Below are 6 crystals of space group Fd-3m. For each, the table gives elastic constant C11, longitudinal speed of sound and mean nearest-neighbour distance, calculated with PBE in CP2K.

```
crystal	C11 (GPa)	longitudinal speed of sound (km/s)	mean nearest-neighbour distance (Å)
Ge3N4	331	8.08	1.958
Lu2Hf2O7	326	5.63	2.109
Lu2Zr2O7	308	6.18	2.135
Sn3N4	218	6.11	2.167
WS2	139	4.33	2.431
CsAlS2	46	4.51	2.715
```

The highest longitudinal speed of sound belongs to Ge3N4 (8.08 km/s). The lowest longitudinal speed of sound belongs to WS2 (4.33 km/s). Look at elastic constant C11 and longitudinal speed of sound side by side. A higher elastic constant C11 usually comes with a higher longitudinal speed of sound. Not every crystal fits. Lu2Hf2O7 has a higher elastic constant C11 than Lu2Zr2O7 (326 GPa against 308 GPa), but a lower longitudinal speed of sound (5.63 km/s against 6.18 km/s). Compare Ge3N4 with Lu2Hf2O7. Their elastic constant C11 values, 331 GPa and 326 GPa, nearly match. Their longitudinal speed of sound values, 8.08 km/s and 5.63 km/s, clearly do not.